Below are 9 crystals of three elements. For each, the density and mean nearest-neighbour distance were calculated. The calculations used LDA in Quantum ESPRESSO 7.5.

```
crystal,structure,density (g/cm³),mean nearest-neighbour distance (Å)
FeCoNi,Imm2,9.4,2.4056
TiNiSn,half-Heusler,7.6,2.5162
SrRhAs,P6_3/mmc,6.7,2.6776
Sb2TeSe2,R-3m,6.5,2.8627
Sc3SnC,Pm-3m,5.1,2.4013
AlInAs2,P-4m2,4.9,2.4896
LiAsO3,R-3,4.6,1.8601
KNbS3,cubic perovskite,3.5,2.5832
CaBrCl,Cmmm,3.0,2.7180
```

For Sb2TeSe2, the mean nearest-neighbour distance is 2.8627 Å. No other crystal here reaches that. At the other end stands LiAsO3, with 1.8601 Å. The table shows no clear relation between the mean nearest-neighbour distance and the density.